For 11 arsenic-doped crystals that contain germanium, the distance to the site's neighbours, change in volume per atom and substitution energy were calculated with PET-OMat-S in UPET 0.3.1 and are given in the table.

```
crystal     crystal structure                      defect  mean distance to neighbours (Å)  change in volume (%)  substitution energy (eV)
GeSb2Te4                 R-3m  As-doped, cell of 28 atoms                           2.9898                  −1.1                     −0.02
SiGe5Sn2                 P3m1  As-doped, cell of 32 atoms                           2.5412                  −0.9                      0.02
SnGeSiC                  P3m1  As-doped, cell of 36 atoms                           2.1158                  −0.8                      1.32
ZnAg2GeSe4                I-4  As-doped, cell of 32 atoms                           2.4862                  −0.2                      1.14
Si7Ge                   P-43m  As-doped, cell of 32 atoms                           2.4420                  −0.2                      0.24
Hf3Ge2                 P4/mbm  As-doped, cell of 30 atoms                           2.7936                  −0.1                     −0.49
SiGe                      R3m  As-doped, cell of 30 atoms                           2.4648                   0.1                      0.30
Si7Ge8Sn                   Cm  As-doped, cell of 32 atoms                           2.4719                   0.1                      0.24
Si11Ge                   P3m1  As-doped, cell of 36 atoms                           2.4519                   0.2                      0.36
SiGe2                    Cmcm  As-doped, cell of 24 atoms                           2.5135                   1.1                      0.19
Si3GeC4                  P3m1  As-doped, cell of 32 atoms                           2.2035                   4.8                      3.03
```

As-doped Si3GeC4 has the highest substitution energy of the table, 3.03 eV, and As-doped Hf3Ge2 the lowest, −0.49 eV. The distance to the site's neighbours mostly decreases as the substitution energy increases. An exception is As-doped ZnAg2GeSe4: its substitution energy is higher than that of As-doped Si7Ge (1.14 eV against 0.24 eV), yet its distance to the site's neighbours is larger (2.4862 Å against 2.4420 Å). With atoms exchanged with the pure elements as reference, the energies of the neutral defects are given.